Gap between filled and empty levels, maximum atomic spin moment and distance to the site's neighbours across a set of point defects in crystals that contain silicon

The table gives calculated values of the gap between filled and empty levels, maximum atomic spin moment and distance to the site's neighbours for 7 point defects in crystals that contain silicon. The calculations were done in the unnamed code with r2SCAN+D3(BJ).

| crystal | crystal structure | defect | gap between filled and empty levels (eV) | max. spin moment of an atom (μB) | mean distance to neighbours (Å) |
|---|---|---|---|---|---|
| ScSiSe3 | – | Tl-doped, sheet, cell of 40 atoms | 0.619 | 0.158 | 2.6355 |
| BeAg2SiS4 | I-4 | Sb-doped, cell of 40 atoms | 0.261 | 0.129 | 2.4962 |
| SiSe2 | Ibam | V-doped, cell of 36 atoms | 0.990 | 1.109 | 2.3385 |
| ZrSiO4 | I4_1/amd | Sb-doped, cell of 48 atoms | 0.494 | 0.272 | 2.2373 |
| SiC | wurtzite | Li-doped, cell of 72 atoms | 0.041 | 0.368 | 2.0792 |
| SiS2 | P2_1/c | B-doped, cell of 36 atoms | 0.088 | 0.159 | 1.9317 |
| TiSiO4 | P-6m2 | Al-doped, cell of 36 atoms | 0.000 | 0.136 | 1.7348 |

Looking at the gap between filled and empty levels, the two ends of the range are V-doped SiSe2 with 0.990 eV and Al-doped TiSiO4 with 0.000 eV. There is a general tendency for the distance to the site's neighbours and the gap between filled and empty levels to rise together, so a larger distance to the site's neighbours usually comes with a larger gap between filled and empty levels. An exception is Tl-doped ScSiSe3: its distance to the site's neighbours is larger than that of V-doped SiSe2 (2.6355 Å against 2.3385 Å), yet its gap between filled and empty levels is smaller (0.619 eV against 0.990 eV).